The following table gives the band gaps of 7 crystals of space group Pmn2_1, as calculated with LDA in GPAW. The atomic positions and cell shapes were taken from an earlier relaxation with r2SCAN+rVV10. The column for the mean atomic mass was determined by the formula of each compound, not by the calculations.

```
crystal,band gap (eV),mean atomic mass (u)
Pb2TeSe,0.4,155.24
GeSnSe2,0.5,87.32
Sn2TeSe,0.4,111.00
SnO,1.3,67.35
Sn2SeS,0.6,87.11
WMoO6,1.2,46.97
ZrI2,0.2,115.01
```

Crystals with a larger band gap generally had a lower mean atomic mass. A comparison of Pb2TeSe and ZrI2 gave a contrary result: Pb2TeSe had a larger band gap (0.4 eV, against 0.2 eV for ZrI2), but its mean atomic mass was higher (155.24 u, against 115.01 u). Of the crystals in the table, SnO had the largest band gap, at 1.3 eV, and ZrI2 the smallest, at 0.2 eV.